# Nitrogen vacancies: outward shift of the neighbours, defect formation energy and maximum shift of a host atom

The following table gives the calculated outward shift of the neighbours, defect formation energy and maximum shift of a host atom for each of 14 nitrogen vacancies. All values were obtained with PET-OMAD-S in UPET 0.3.1.

```
crystal     crystal structure                                                     defect  mean outward shift of neighbours (Å)  defect formation energy (eV)  max. shift of a host atom (Å)
Sc2AlGaN4                 R3m                 N vacancy (next to 6 Sc), cell of 31 atoms                                  0.05                           4.4                           0.05
Ta2Nb3N5                P-6m2                  N vacancy (site 3 of 3), cell of 39 atoms                                  0.01                           3.7                           0.02
Hf4CN3                   R-3m                  N vacancy (site 1 of 2), cell of 31 atoms                                  0.02                           3.6                           0.03
HfTi4N5                  R-3m                  N vacancy (site 1 of 3), cell of 39 atoms                                  0.04                           3.1                           0.06
ZrHfTi4N6                C2/m  N vacancy (next to 1 Hf, 3 Ti and 2 Zr), cell of 23 atoms                                  0.05                           3.0                           0.08
Ti5CN4                   C2/m                  N vacancy (site 1 of 2), cell of 29 atoms                                  0.07                           3.0                           0.09
Sc5InN6                  C2/m        N vacancy (next to 1 In and 5 Sc), cell of 35 atoms                                  0.02                           3.0                           0.42
ScAl2InN4                P2/m  N vacancy (next to 3 Al, 1 In and 2 Sc), cell of 31 atoms                                  0.03                           2.8                           0.41
Ti2VCN2                  P3m1                 N vacancy (next to 6 Ti), cell of 23 atoms                                  0.05                           2.8                           0.06
TiTa2Nb2N5             I4/mmm        N vacancy (next to 2 Ta and 4 Ti), cell of 49 atoms                                 -0.01                           2.6                           0.06
W3Mo5N8                    Cm                  N vacancy (site 3 of 6), cell of 31 atoms                                 -0.02                           2.2                           0.11
TaW2N3                  P-6m2         N vacancy (next to 3 Ta and 3 W), cell of 23 atoms                                 -0.03                           2.0                           0.04
Sc3In2N5                 C2/m        N vacancy (next to 4 In and 2 Sc), cell of 29 atoms                                 -0.02                           1.7                           0.09
VW2N3                   P-6m2                  N vacancy (next to 6 W), cell of 23 atoms                                 -0.04                           0.9                           0.04
```

On the whole, crystals with a higher defect formation energy also have a larger outward shift of the neighbours. The tendency does not hold in every case. Compare the N vacancy in Ta2Nb3N5 and the N vacancy in Ti2VCN2: the former has the higher defect formation energy (3.7 eV against 2.8 eV), but its outward shift of the neighbours is smaller (0.01 Å against 0.05 Å). A further exception should be recorded. Of the N vacancy in Hf4CN3 and the N vacancy in ZrHfTi4N6, it is the N vacancy in Hf4CN3 that has the higher defect formation energy (3.6 eV, compared with 3.0 eV for the N vacancy in ZrHfTi4N6). Nevertheless, its outward shift of the neighbours is smaller, with 0.02 Å for the N vacancy in Hf4CN3 and 0.05 Å for the N vacancy in ZrHfTi4N6. The largest outward shift of the neighbours in the table belongs to the N vacancy in Ti5CN4 (0.07 Å), the smallest to the N vacancy in VW2N3 (-0.04 Å). We treat the defects as neutral and give their energies for the exchange of atoms with the pure elements.